Table of net spin moment per atom and density of states near the Fermi level for crystals of the Cu3Au type

The table lists the net spin moment per atom and density of states near the Fermi level of 11 crystals of the Cu3Au type, as calculated with r2SCAN in VASP 6.6.1. All structures had previously been relaxed using PBEsol.

\begin{tabular}{lrr}
\hline
crystal & net moment per atom (μB) & DOS within 0.2 eV of the Fermi level (states/eV per atom) \\
\hline
AlNi3 & 0.22 & 0.578 \\
Ce3Ga & 0.82 & 1.779 \\
CoAu3 & 0.51 & 0.378 \\
FeNi3 & 1.30 & 0.586 \\
Ce3Tl & 1.00 & 1.741 \\
MnPd3 & 1.22 & 0.763 \\
Co3Au & 1.40 & 0.707 \\
Fe3Ge & 1.89 & 0.465 \\
Fe3Pt & 2.29 & 0.959 \\
Mn3Ge & 1.79 & 0.830 \\
Ce3In & 0.98 & 1.709 \\
\hline
\end{tabular}

Across the table, the density of states near the Fermi level shows no clear dependence on the net spin moment per atom. The density of states near the Fermi level is highest for Ce3Ga and lowest for CoAu3, with values of 1.779 states/eV per atom and 0.378 states/eV per atom respectively.